### A table of formation energies for crystals that contain selenium

Using PET-MAD-S 1.6+D3(BJ) in UPET, we calculated the formation energies of 13 crystals that contain selenium, and the results are listed below. The mean atomic mass is not a calculated result. It follows directly from the formula.

| crystal | formation energy (eV/atom) | mean atomic mass (u) |
|---|---|---|
| Bi4Te3Se3 (C2/m) | -0.3639 | 145.6 |
| BiSb3Te3Se3 (R3m) | -0.2553 | 119.4 |
| BiSbTeSeS (P2/m) | -0.2852 | 113.9 |
| KHgSe (C2/m) | -0.8440 | 106.2 |
| Mg2HgTe2Se (Imm2) | -0.8332 | 97.2 |
| MoSe2 (P6_3/mmc) | -0.7531 | 84.6 |
| WMoSeS3 (Cm) | -0.9590 | 75.8 |
| Zn3Se2S (P3m1) | -0.9142 | 64.4 |
| Zn5Se2S3 (R3m) | -0.9657 | 58.1 |
| Mg4Te2SeS (Amm2) | -1.2889 | 57.9 |
| Al8Te3Se3S2 (Pm) | -0.6991 | 56.2 |
| Mg4Se3S (Pm) | -1.5317 | 45.8 |
| Rb2B2SeS5 (P2_1) | -0.9140 | 43.2 |

- On the whole, formation energy and mean atomic mass go together here: where the formation energy is higher, the mean atomic mass is usually higher too.
- Exceptions exist. For Al8Te3Se3S2, the formation energy is -0.6991 eV/atom and the mean atomic mass 56.2 u, for WMoSeS3 they are -0.9590 eV/atom and 75.8 u, so the formation energy of Al8Te3Se3S2 is higher while its mean atomic mass is lower.
- The same happens with Rb2B2SeS5 and Zn5Se2S3: Rb2B2SeS5 has a higher formation energy than Zn5Se2S3 (-0.9140 eV/atom vs. -0.9657 eV/atom) but a lower mean atomic mass (43.2 u vs. 58.1 u).